Crystals that contain tellurium compared by volume per atom and density

Using PBE in GPAW, volume per atom and density were calculated for 10 crystals that contain tellurium, and the table gives the results. Mean atomic masses are taken from the formula and are not results of the calculations.

```
crystal      structure  volume per atom (Å³)  mean atomic mass (u)  density (g/cm³)
Cr2TeO6       P4_2/mnm                 10.68                  36.4              5.7
MoTe2O9         P4/mmm                 13.86                  41.3              4.9
Zn4TeSe2O        P-42m                 21.53                  70.4              5.4
MgCd3Te2Se2       P3m1                 32.28                  96.8              5.0
Sn4TeSe2S         Pmmm                 28.13                  99.1              5.8
Cd6Te3SeS2        P31m                 31.31                 100.0              5.3
Cd3TeSe2          Imm2                 31.55                 103.8              5.5
TlCu2Te2        I4/mmm                 25.39                 117.3              7.7
SnPbTeSe        P4/mmm                 31.56                 133.1              7.0
Hg3Te2S           P3m1                 33.37                 148.2              7.4
```

The mean atomic mass and the volume per atom tend to rise together: a crystal whose mean atomic mass is higher usually has a larger volume per atom. Against the trend, the volume per atom of TlCu2Te2 (25.39 Å³) is smaller than that of MgCd3Te2Se2 (32.28 Å³), even though the mean atomic mass of TlCu2Te2 is higher, 117.3 u against 96.8 u. Taking the 3 crystals that contain oxygen as one group, their mean volume per atom is 15.36 Å³, against 30.51 Å³ for the rest.